For 18 crystals that contain gallium, minimum direct gaps were computed at the revPBE+D3(BJ) level with CP2K, as listed below. Before the calculations, each structure was relaxed using PBEsol. The mean atomic mass is derived from the composition alone, not from the calculations.

| crystal | structure | minimum direct gap (eV) | mean atomic mass (u) |
|---|---|---|---|
| AlGa2In3N6 | P3m1 | 0.22 | 49.6 |
| GaAgSe2 | I-42d | 0.35 | 83.9 |
| La4GaCuO8 | C2/m | 0.50 | 58.4 |
| GaSb4N5 | R3m | 0.51 | 62.7 |
| Al4GaSbAs4 | R3m | 0.71 | 59.9 |
| KGaTeS | R3m | 0.81 | 67.1 |
| GaAlAs2 | R3m | 0.88 | 61.6 |
| GaCu2BTe4 | I-4 | 0.95 | 89.8 |
| GaCu2BSe4 | I-4 | 0.96 | 65.4 |
| Al3GaInAs5 | Imm2 | 1.03 | 64.0 |
| InGaZnO4 | R3m | 1.35 | 44.8 |
| Al4GaAs4P | R3m | 1.36 | 50.8 |
| Al3GaInP5 | Imm2 | 1.54 | 42.0 |
| GaAgO2 | P6_3/mmc | 1.91 | 52.4 |
| ZnGa4CdO8 | F-43m | 2.20 | 41.8 |
| AlGaCu2O4 | P-3m1 | 2.27 | 36.0 |
| AlGa3O6 | Cm | 2.84 | 33.2 |
| GaAlN2 | Pm | 3.06 | 31.2 |

A larger minimum direct gap tends to go with a lower mean atomic mass in this set. Compare GaCu2BSe4 with AlGa2In3N6: minimum direct gap 0.96 eV and 0.22 eV, mean atomic mass 65.4 u and 49.6 u. Here the larger minimum direct gap comes with the higher mean atomic mass.